### Calculated isotopically pure lattice thermal conductivity at 300 K and maximum zone-centre phonon frequency without LO shift of crystals that contain magnesium

For a first look at crystals that contain magnesium, the table shows the isotopically pure lattice thermal conductivity at 300 K and maximum zone-centre phonon frequency without LO shift of 17 of them, as calculated with PBEsol in the unnamed code. The mean atomic mass only depends on which atoms are in the formula, so it is not part of the calculated results.

```
crystal      structure  lattice thermal conductivity at 300 K, single isotopes (W/(m K))  mean atomic mass (u)  max. phonon at Γ, no LO shift (cm⁻¹)
Mg2AsN3         Cmc2_1                                                                39                  27.6                                   819
Mg2SnO4           Imma                                                                22                  33.0                                   633
MgO               R-3m                                                                21                  20.2                                   684
MgHfN2            R-3m                                                                20                  57.7                                   643
MgSiO3             R3c                                                                20                  20.1                                   831
MgZrN2            R-3m                                                                18                  35.9                                   626
Mg3ZnGe2O8        R-3m                                                                17                  29.4                                   741
MgZn2S3         Cmc2_1                                                                14                  41.9                                   379
MgTiO3             R3c                                                                11                  24.0                                   782
MgZn2Te3          P3m1                                                                10                  89.6                                   276
MgTiN2            R-3m                                                                10                  25.0                                   680
MgCd2SeS2         Imm2                                                                 8                  65.4                                   336
MgCd3Te2Se2       P3m1                                                                 4                  96.8                                   270
MgCd5Te4Se2       P3m1                                                                 3                 104.6                                   269
MgHgTe2           P3m1                                                                 2                 120.0                                   242
MgHg2S3           Imm2                                                                 2                  86.9                                   344
MgHg4S5          I-4m2                                                                 1                  98.7                                   343
```

The mean atomic mass and the isotopically pure lattice thermal conductivity at 300 K tend to move in opposite directions: where the mean atomic mass is higher, the isotopically pure lattice thermal conductivity at 300 K is mostly lower. MgHfN2 and MgTiN2 go against this. With 57.7 u, MgHfN2 has the higher mean atomic mass (for MgTiN2 it is 25.0 u), but the isotopically pure lattice thermal conductivity at 300 K of MgHfN2, 20 W/(m K), is higher than that of MgTiN2, 10 W/(m K).